Listed below are 13 crystals of space group P3m1 together with their density of states near the Fermi level and mean nearest-neighbour distance, as calculated with PBEsol in Quantum ESPRESSO. Only the mean atomic mass is not a calculated quantity here. It is determined by the chemical formula.

\begin{tabular}{lrrr}
\hline
crystal & mean atomic mass (u) & DOS within 0.2 eV of the Fermi level (states/eV per atom) & mean nearest-neighbour distance (Å) \\
\hline
FeCoNi & 57.8 & 1.192 & 2.4604 \\
AlCoCu & 49.8 & 0.872 & 2.4647 \\
Nb2CoCuSn2 & 91.0 & 0.793 & 2.6060 \\
Al2RhIr & 87.3 & 0.697 & 2.4968 \\
HfV2CN2 & 53.4 & 0.576 & 2.0955 \\
HfTaVN3 & 75.4 & 0.559 & 2.1441 \\
Ta2Nb2CN3 & 75.2 & 0.517 & 2.2148 \\
NbWMo & 124.2 & 0.490 & 2.7413 \\
AlIn5Cu3 & 88.0 & 0.331 & 2.6292 \\
Cu2SbBr & 82.2 & 0.233 & 2.4028 \\
InB2AsP2 & 45.6 & 0.211 & 2.0937 \\
GaIn3As2N2 & 74.0 & 0.116 & 2.2607 \\
Ga4Sb3As & 89.9 & 0.039 & 2.5709 \\
\hline
\end{tabular}

No clear connection between the mean atomic mass and the density of states near the Fermi level emerges from these data.